# Crystals that contain selenium: maximum zone-centre phonon frequency without LO shift, volume per atom and refractive index

Listed below are 16 crystals that contain selenium. For each, the maximum zone-centre phonon frequency without LO shift, volume per atom and refractive index were calculated with r2SCAN, using the unnamed code.

```
crystal             max. phonon at Γ, no LO shift (cm⁻¹)  volume per atom (Å³)  long-wavelength refractive index
Be4Se3O (P-43m)                                    657.1                14.118                             2.342
Zn3Be2SeS4 (R3m)                                   625.2                18.106                             2.329
CuSeCN (P6_3mc)                                   2194.2                19.540                             2.133
CaCu2SiSeS3 (Cm)                                   514.3                20.363                             2.521
Sr2CdSe2F2 (P-4m2)                                 306.3                22.287                             2.106
Li2MgSiSe3S (Cm)                                   489.8                22.497                             2.096
BeCd2Se2S (I-4m2)                                  485.7                23.444                             2.431
Zn2CdSe2S (P3m1)                                   310.7                23.584                             2.475
HfSiSe4 (I4_1/amd)                                 470.0                24.565                             3.101
MgCdSeS (P3m1)                                     306.5                25.777                             2.211
Cd4SeS3 (Pm)                                       291.3                26.220                             2.378
LiInSe2 (I-42d)                                    344.0                26.326                             2.310
AlSe (Pnnm)                                        440.0                26.672                             2.454
Mg6TeSe5 (P3m1)                                    329.9                27.455                             2.096
SrSe (rock salt)                                   135.8                30.864                             2.166
Pb4Se3S (P-6m2)                                    176.6                35.136                             3.085
```

- In most cases, the crystal with the larger volume per atom has the lower maximum zone-centre phonon frequency without LO shift. Some pairs break this pattern.
- AlSe and Sr2CdSe2F2 go against this tendency. AlSe has the larger volume per atom of the two (26.672 Å³ against 22.287 Å³). Yet its maximum zone-centre phonon frequency without LO shift is higher (440.0 cm⁻¹ against 306.3 cm⁻¹).
- CuSeCN has the highest maximum zone-centre phonon frequency without LO shift, with 2194.2 cm⁻¹. SrSe has the lowest, with 135.8 cm⁻¹.